Calculated maximum gap near the Fermi level, distance to the site's neighbours and change in volume per atom for point defects in crystals that contain barium

What you see in the table are the maximum gap near the Fermi level, distance to the site's neighbours and change in volume per atom of 18 point defects in crystals that contain barium, calculated with PBE using Quantum ESPRESSO.

\begin{tabular}{lrrrrr}
\hline
crystal & crystal structure & defect & max. gap near the Fermi level (eV) & mean distance to neighbours (Å) & change in volume (\%) \\
\hline
Ba2SrTi3O9 & Pm & 11.1\% N & 0.3 & 2.021 & 3.8 \\
BaCd2P2 & P-3m1 & Ge-doped, cell of 30 atoms & 0.4 & 2.739 & 0.8 \\
BaSnO3 & cubic perovskite & K-doped, cell of 40 atoms & 0.5 & 3.012 & -0.1 \\
Ba2PbO4 & I4/mmm & 12.5\% F & 0.6 & 2.538 & 3.9 \\
Ba2ScTaO6 & Amm2 & 16.7\% P & 0.7 & 2.562 & 19.9 \\
Ba2HfTiO6 & P4/mmm & V-doped, cell of 40 atoms & 1.5 & 2.001 & -0.5 \\
BaSnS2 & P2\_1/c & Sr-doped, cell of 32 atoms & 1.5 & 3.088 & -1.2 \\
BaSr2Ti3O9 & P-3m1 & F-doped, cell of 30 atoms & 1.9 & 2.215 & 1.2 \\
BaZr2PbO6 & Pmm2 & 16.7\% F & 2.0 & 2.264 & 1.8 \\
Ba2SrO3 & P-3m1 & 25\% La & 2.1 & 2.539 & -4.2 \\
Ba3SrNb2O9 & P-3m1 & Mo-doped, cell of 30 atoms & 2.1 & 1.887 & -0.9 \\
Ba2ZrTiO6 & Fm-3m & Ta-doped, cell of 40 atoms & 2.5 & 2.009 & 1.2 \\
BaTiO3 & R3m & Cs-doped, −1.6\% biaxial strain in the (0001) plane, cell of 35 atoms & 2.6 & 2.928 & 0.6 \\
BaZrO3 & Cmmm & 25\% Nb, +1.2\% biaxial strain in the (110) plane & 2.7 & 2.064 & -1.2 \\
BaO2 & I4/mmm & 25\% Cl & 2.9 & 3.190 & 32.8 \\
BaClF & P4/nmm & Br-doped, cell of 24 atoms & 5.3 & 3.400 & 1.2 \\
BaF2 & fluorite & 25\% Cs & 6.4 & 2.918 & 6.2 \\
BaLiF3 & cubic perovskite & La-doped, cell of 40 atoms & 6.5 & 2.747 & -1.3 \\
\hline
\end{tabular}

If you scan the change in volume per atom column, the top value belongs to BaO2 with 25% Cl with 32.8 % and the bottom value to Ba2SrO3 with 25% La with -4.2 %. If you look for a relation between the change in volume per atom and the distance to the site's neighbours here, you won't find a clear one.